Comparing electron affinity, ionisation energy and minimum direct gap across films with (100) faces

For 16 films with (100) faces, we worked out the electron affinity, ionisation energy and minimum direct gap. The method was PBEsol, and the program was SIESTA. The table shows the values. The relaxation of the structures was done beforehand, with PBE.

```
crystal          crystal structure    film  electron affinity (eV)  ionisation energy (eV)  minimum direct gap (eV)
SiGeO4(100)                P-42_1m   8.7 Å                   5.605                   8.210                     2.61
SrSnO3(100)                   Pnma   8.7 Å                   4.591                   5.827                     1.24
AlGaO3(100)                   C2/m   5.9 Å                   4.088                   6.938                     2.85
Zn4CdSe5(100)                I-4m2   6.2 Å                   3.871                   5.703                     1.83
InCu3O2(100)                    P2   4.6 Å                   3.594                   4.464                     0.89
La4Se3N2(100)                 Pnnm  10.8 Å                   3.466                   4.253                     0.85
Li3AgBrCl3(100)               I4mm  12.9 Å                   3.121                   5.790                     3.41
KLi2PS4(100)                 I-42m   9.8 Å                   3.068                   5.630                     2.56
CdPb2As2(100)               Cmc2_1   4.5 Å                   2.964                   3.793                     1.02
Sr2ZrTiO6(100)                I4/m  11.4 Å                   2.910                   5.792                     2.90
LaAgSO(100)                 P4/nmm  12.3 Å                   2.730                   3.942                     1.21
ZrHfO4(100)                   Pmmn   3.6 Å                   2.484                   6.118                     3.70
Sr2HfSnO6(100)                I4/m   5.8 Å                   2.199                   5.087                     3.03
Sr4Bi2O(100)                I4/mmm  10.1 Å                   1.848                   2.242                     0.39
SrCa2MgPb2(100)             Pmn2_1   5.1 Å                   1.370                   1.710                     0.34
SrHfO3(100)                 I4/mcm   5.8 Å                   1.206                   5.025                     3.95
```

There is a trend in the table. Crystals with a higher ionisation energy tend to have a larger minimum direct gap. An exception is SiGeO4(100). Its ionisation energy is higher than that of SrHfO3(100), at 8.210 eV against 5.025 eV. Its minimum direct gap is smaller, though, at 2.61 eV against 3.95 eV. The mean minimum direct gap is 3.56 eV for the 3 crystals that contain hafnium. It is 1.70 eV for the other crystals.